Calculated electron affinity, ionisation energy and band gap of films with (110) faces that contain chlorine

This data set lists the electron affinity, ionisation energy and band gap of 15 films with (110) faces that contain chlorine, all calculated with HSE06@PBE in GPAW 26.7.0. The geometries come from an earlier relaxation with PBE and were kept as they were for the present calculations.

```
crystal,crystal structure,film,electron affinity (eV),ionisation energy (eV),band gap (eV)
ZnCl2(110),I-42d,8.3 Å,3.64,8.83,5.188
CsKSnCl6(110),F-43m,11.2 Å,4.32,8.27,3.954
Cs2PbCl6(110),Fm-3m,3.8 Å,5.25,8.17,2.910
Li2BrCl(110),P4/mmm,5.3 Å,1.43,7.88,6.457
BaPbCl4(110),–,"10 Å, Pb at the surface",2.99,7.80,4.813
NaAgCl2(110),–,"8 Å, Ag at the surface",4.03,7.76,3.728
BaSrCl2F2(110),Imma,8.6 Å,1.14,7.53,6.390
K2NaCl3(110),I4/mmm,12.4 Å,1.20,7.28,6.080
NaCl(110),rock salt,6.0 Å,1.83,7.12,5.294
RbKCl2(110),P4/mmm,9.8 Å,1.10,7.08,5.984
K2BrCl(110),P4/mmm,6.6 Å,1.31,7.05,5.740
KCl(110),CsCl type,16.3 Å,1.10,6.58,5.482
RbNaICl(110),P4mm,12.9 Å,1.65,6.41,4.755
CsTlICl(110),P4mm,3.5 Å,1.83,5.46,3.631
Li5I3Cl2(110),–,"11 Å, Cl at the surface",1.60,5.37,3.772
```

Across the table, crystals with a larger band gap tend to have a smaller electron affinity, although the trend is not strict. An example that runs the other way is Li2BrCl(110), whose band gap of 6.457 eV is larger than the 5.482 eV of KCl(110), while its electron affinity, 1.43 eV, is larger than the 1.10 eV found for KCl(110). Among the crystals listed, the largest band gap belongs to Li2BrCl(110) (6.457 eV) and the smallest band gap to Cs2PbCl6(110) (2.910 eV). The 3 crystals that contain caesium have a mean band gap of 3.498 eV, compared with 5.307 eV for the rest. A close match in band gap does not imply a close match in electron affinity, as the comparison of NaAgCl2(110) and Li5I3Cl2(110) shows: their band gaps are 3.728 eV and 3.772 eV, their electron affinities 4.03 eV and 1.60 eV.